Listed below are the density of states near the Fermi level and work function of 8 films that contain palladium. The values were calculated with the unnamed code at the PBEsol level.

| crystal | crystal structure | film | DOS within 0.2 eV of the Fermi level (states/eV per atom) | work function (eV) |
|---|---|---|---|---|
| BaZnPdSb2(110) | P4/nmm | 9.5 Å | 0.43 | 3.647 |
| BaPdSiGe2(100) | I4mm | 9.0 Å | 0.44 | 3.721 |
| ThPd2Si2(100) | – | 10 Å, Pd at the surface | 0.70 | 4.179 |
| Ga2Pd4PbSb(100) | – | 7 Å, Pb at the surface | 0.45 | 4.266 |
| PdPt2Sn6(10-10) | P-3m1 | 3.9 Å | 0.48 | 4.557 |
| GaInNi2Pd2Sb2(100) | – | 7 Å, Ga at the surface | 0.44 | 4.609 |
| CoNiPd(11-20) | P3m1 | 6.5 Å | 1.18 | 4.646 |
| MnFePdSi(110) | – | 8 Å, Fe at the surface | 0.72 | 4.762 |

As a general tendency, crystals whose density of states near the Fermi level is higher also have a larger work function. An exception is provided by ThPd2Si2(100) and GaInNi2Pd2Sb2(100): ThPd2Si2(100) has the higher density of states near the Fermi level (0.70 states/eV per atom against 0.44 states/eV per atom), yet its work function is smaller (4.179 eV against 4.609 eV). With 4.762 eV, the work function of MnFePdSi(110) is the largest in the set. The smallest work function, 3.647 eV, is calculated for BaZnPdSb2(110).